The table lists 15 crystals of space group C2/m together with their density, formation energy and mean nearest-neighbour distance, calculated with PET-OMat-S in UPET 0.3.1. Mean atomic masses are included for reference. They are fixed by the formula and are not calculated quantities.

\begin{tabular}{lrrrr}
\hline
crystal & density (g/cm³) & formation energy (eV/atom) & mean atomic mass (u) & mean nearest-neighbour distance (Å) \\
\hline
NaPS3 & 2.0 & -0.59 & 30.0 & 2.204 \\
W3Si4Ge2 & 10.5 & -0.18 & 89.9 & 2.624 \\
Sc5InN6 & 5.0 & -1.58 & 35.3 & 2.240 \\
TaW2Mo2 & 15.0 & -0.08 & 148.1 & 2.742 \\
NiRuMo & 10.5 & 0.07 & 85.2 & 2.574 \\
W4Mo3 & 15.2 & -0.01 & 146.2 & 2.747 \\
Ti5Al3N8 & 4.9 & -1.49 & 27.0 & 2.059 \\
Al7Co & 3.4 & -0.08 & 31.0 & 2.656 \\
AlAg & 6.3 & -0.02 & 67.4 & 2.652 \\
CaHfNi4Si4 & 6.5 & -0.68 & 56.6 & 2.400 \\
Zr5SnN6 & 7.1 & -1.31 & 54.9 & 2.260 \\
LiPS3 & 2.0 & -0.59 & 26.8 & 2.139 \\
Fe3Ni & 8.1 & 0.05 & 56.6 & 2.478 \\
YSc2AlN4 & 4.6 & -1.59 & 32.7 & 2.205 \\
Sn6Se5S & 5.8 & -0.43 & 94.9 & 2.978 \\
\hline
\end{tabular}

The mean nearest-neighbour distance and the formation energy tend to rise together across the table. A counterexample is provided by Sn6Se5S and NiRuMo. The mean nearest-neighbour distance is 2.978 Å for Sn6Se5S and 2.574 Å for NiRuMo, so that of Sn6Se5S is larger. The formation energy is -0.43 eV/atom for Sn6Se5S and 0.07 eV/atom for NiRuMo, so that of Sn6Se5S is lower. A further exception is TaW2Mo2, whose mean nearest-neighbour distance of 2.742 Å is larger than the 2.478 Å of Fe3Ni, while its formation energy of -0.08 eV/atom is lower than that of Fe3Ni (0.05 eV/atom). The mean formation energy is -1.49 eV/atom over the 4 crystals that contain nitrogen and -0.23 eV/atom over the remaining ones.